For 10 single layers, the mean nearest-neighbour distance and work function were calculated with RPBE in SIESTA. The results are given below.

```
crystal       mean nearest-neighbour distance (Å)  work function (eV)
HfVO4                                        2.00                 6.0
TiVO4                                        1.97                 6.3
TiTaS4                                       2.48                 5.9
TaSnS4                                       2.53                 6.0
HfTiV2O8                                     1.98                 6.1
C                                            1.44                 4.2
Si                                           2.27                 4.4
TaWS4                                        2.46                 5.7
W2Se3S                                       2.55                 5.0
Ga4Bi2Te3Se6                                 2.72                 5.4
```

TiVO4 shows the largest work function in the table (6.3 eV). The smallest work function belongs to C (4.2 eV). The data give no clear connection between mean nearest-neighbour distance and work function.